Results for point defects in crystals that contain lithium: maximum atomic spin moment and gap between filled and empty levels

This table covers 7 point defects in crystals that contain lithium. For each of them it gives the maximum atomic spin moment and gap between filled and empty levels. The values come from PBE+D3 calculations run in CP2K. The geometries come from a prior relaxation with PBE.

| crystal | crystal structure | defect | max. spin moment of an atom (μB) | gap between filled and empty levels (eV) |
|---|---|---|---|---|
| SrLiN | P4_2/mmc | N interstitial, cell of 25 atoms | 0.399 | 0.00 |
| Li4AgF5 | R-3m | Pb-doped, cell of 40 atoms | 0.297 | 0.00 |
| LiGaS2 | R3m | Li vacancy, cell of 27 atoms | 0.268 | 0.00 |
| Li2AlGaTe4 | I-4 | 25% Br | 0.471 | 0.02 |
| NaLi7O4 | P-43m | Cd-doped, cell of 48 atoms | 0.504 | 0.10 |
| Li4SeS | R-3m | 14.3% As | 0.746 | 0.36 |
| LiAlO2 | P4_12_12 | 12.5% N | 0.914 | 0.98 |

Crystals with a larger gap between filled and empty levels mostly have a larger maximum atomic spin moment as well.